For 7 films that contain oxygen, the table gives the ionisation energy, electron affinity and minimum direct gap. These are calculated values, obtained with PBEsol in Quantum ESPRESSO 7.5. Structures were relaxed with r2SCAN first, and the properties were then calculated on those fixed structures with a different method.

```
crystal,crystal structure,film,ionisation energy (eV),electron affinity (eV),minimum direct gap (eV)
SiO2(110),C222_1,8.8 Å,7.043,4.3,2.8
NaCNO(11-20),R3m,3.5 Å,6.631,1.6,5.1
TiO2(010),Pbcn,8.4 Å,7.154,4.5,2.6
Al2O3(100),C2/m,11.6 Å,6.925,2.5,4.6
NaNO2(110),Imm2,15.2 Å,5.670,3.3,2.4
HfSiO4(010),Cmmm,16.4 Å,7.017,5.5,1.5
Li2O(111),antifluorite,7.9 Å,3.959,0.9,3.0
```

The highest ionisation energy in the table belongs to TiO2(010), at 7.154 eV. At the other end, Li2O(111) has the lowest ionisation energy, at 3.959 eV. As a rough rule in this set, the larger the electron affinity, the higher the ionisation energy, with some pairs breaking the pattern. There are exceptions, NaNO2(110) among them. Its electron affinity (3.3 eV) is larger than that of NaCNO(11-20) (1.6 eV), while its ionisation energy (5.670 eV) is lower than that of NaCNO(11-20) (6.631 eV).